## Crystals that contain aluminium, calculated maximum atomic spin moment and density of states near the Fermi level

This page collects calculated maximum atomic spin moment and density of states near the Fermi level for 9 crystals that contain aluminium. The calculations were carried out in GPAW 26.7.0 at the PBE level. The mean atomic mass column is obtained from the formula alone, not from the calculations.

```
crystal,structure,max. spin moment of an atom (μB),mean atomic mass (u),DOS within 0.2 eV of the Fermi level (states/eV per atom)
AlNiBi2O6,P4/mmm,0.19,60,0.102
Al3Co2Cu3,P-6m2,0.23,49,0.676
Mn2AlW,Heusler,0.61,80,0.730
Al2CoNi2Ge,P4mm,0.63,50,0.483
BaTiAl4Au4,P4mm,0.65,108,0.588
Al5CoAg2,P-3m1,0.68,51,0.442
AlCoNi,I4mm,1.02,48,1.415
Al2Co,P-3m1,1.47,38,0.787
Mn6AlSn,P-6m2,1.82,59,1.161
```

The density of states near the Fermi level of AlCoNi, 1.415 states/eV per atom, is the highest value in the table. At the other end, 0.102 states/eV per atom is obtained for AlNiBi2O6. In general, the density of states near the Fermi level is higher where the maximum atomic spin moment is larger. This does not hold for every pair. Al5CoAg2 has a larger maximum atomic spin moment than Al3Co2Cu3 (0.68 μB against 0.23 μB), but a lower density of states near the Fermi level (0.442 states/eV per atom against 0.676 states/eV per atom). For BaTiAl4Au4 and Mn2AlW, too, the tendency does not hold. The maximum atomic spin moment of BaTiAl4Au4 is larger (0.65 μB against 0.61 μB), but a density of states near the Fermi level of 0.588 states/eV per atom is calculated for BaTiAl4Au4, which is lower than the 0.730 states/eV per atom obtained for Mn2AlW.